**Table of volume per atom and density for crystals that contain sulfur**

We calculate the volume per atom and density of 14 crystals that contain sulfur. We use PBE and run the calculations in VASP 6.6.1. The table below shows the results. We list the mean atomic mass for comparison. It comes from the formula, not from the calculations.

```
crystal   structure  mean atomic mass (u)  volume per atom (Å³)  density (g/cm³)
MgS          I4/mcm                  28.2                  24.1            1.945
Na4AgS3      P4/mmm                  37.0                  31.1            1.978
BeS            I4cm                  20.5                  16.2            2.109
BeSO         P4/mmm                  19.0                  13.9            2.269
Mg2ZnS3      P4/mmm                  35.0                  22.3            2.607
ZnBe2SO3         Cm                  23.4                  14.0            2.772
NaS7          Fm-3m                  30.9                  16.5            3.105
CdS4         P4/mmm                  48.1                  23.4            3.410
Be3CdS2        C2/m                  33.9                  15.9            3.550
Ga3S2         P-6m2                  54.7                  22.0            4.126
BaSr2S3      P4/mmm                  68.1                  26.3            4.308
Sb2S          Pn-3m                  91.9                  34.8            4.379
Zn3S         I4/mmm                  57.0                  18.1            5.240
Zr3S2          Immm                  67.6                  18.6            6.038
```

As a rule, a larger volume per atom comes with a higher mean atomic mass. The rule is a tendency, not a law. An exception is MgS against Zn3S. Its volume per atom is larger (24.1 Å³ against 18.1 Å³), yet its mean atomic mass is lower (28.2 u against 57.0 u). Sb2S has the largest volume per atom in the table, at 34.8 Å³. BeSO has the smallest, at 13.9 Å³. The 4 crystals that contain beryllium have a mean volume per atom of 15.0 Å³. The others have a mean of 23.7 Å³.